Change in volume per atom and distance to the site's neighbours of point defects in crystals that contain cadmium

The table below lists change in volume per atom and distance to the site's neighbours for 10 point defects in crystals that contain cadmium. These are calculated values, obtained with PET-OMat-S+D3(BJ) using UPET.

| crystal | crystal structure | defect | change in volume (%) | mean distance to neighbours (Å) |
|---|---|---|---|---|
| Zn4CdS5 | R3m | 6.67% N | -2.837 | 1.97 |
| Zn2Cd3Hg2Te7 | R3m | 14.3% Sb | -0.718 | 2.81 |
| ZnCdO2 | R3m | 25% Mg | -0.164 | 2.01 |
| CdO | Cmc2_1 | 25% In, +1% biaxial strain in the (11-20) plane | 0.583 | 2.17 |
| CdS | rock salt | Ca-doped, cell of 32 atoms | 0.845 | 2.78 |
| MgCd2Se2S | Imm2 | As-doped, −1.2% biaxial strain in the (001) plane, cell of 30 atoms | 0.882 | 2.54 |
| Cd2SeS | P3m1 | 11.1% Cl | 1.127 | 2.81 |
| CdSiP2 | I-42d | Pb-doped, cell of 40 atoms | 1.371 | 2.77 |
| Cd5Se2S3 | Cm | 16.7% Bi | 1.992 | 2.82 |
| CdHg4Te5 | I-4m2 | 25% In | 2.942 | 2.88 |

The distance to the site's neighbours is largest for CdHg4Te5 with 25% In, with 2.88 Å, and smallest for Zn4CdS5 with 6.67% N, with 1.97 Å. Crystals with a larger distance to the site's neighbours tend to have a larger change in volume per atom as well, though this is a tendency rather than a strict rule. Zn2Cd3Hg2Te7 with 14.3% Sb goes against this. Its distance to the site's neighbours is larger than that of As-doped MgCd2Se2S (2.81 Å against 2.54 Å), yet its change in volume per atom is smaller (-0.718 % against 0.882 %).